# Calculated maximum zone-centre phonon frequency without LO shift and density of crystals of space group Fm-3m

Here are 6 crystals of space group Fm-3m with their maximum zone-centre phonon frequency without LO shift and density. Every value comes from an optB88-vdW calculation run in CP2K.

| crystal | max. phonon at Γ, no LO shift (cm⁻¹) | density (g/cm³) |
|---|---|---|
| YCd3 | 145.9 | 7.5 |
| Cs2InAgBr6 | 166.0 | 4.7 |
| Cs2AgBiCl6 | 269.5 | 4.1 |
| Cs2InAgCl6 | 273.4 | 4.0 |
| Cs2AlAgCl6 | 303.1 | 3.8 |
| Cs2ScAgCl6 | 299.9 | 3.7 |

A higher maximum zone-centre phonon frequency without LO shift mostly comes with a lower density. Compare Cs2AlAgCl6 with Cs2ScAgCl6. Cs2AlAgCl6 has a higher maximum zone-centre phonon frequency without LO shift, 303.1 cm⁻¹ against 299.9 cm⁻¹, and still its density, at 3.8 g/cm³, is higher than that of Cs2ScAgCl6, at 3.7 g/cm³.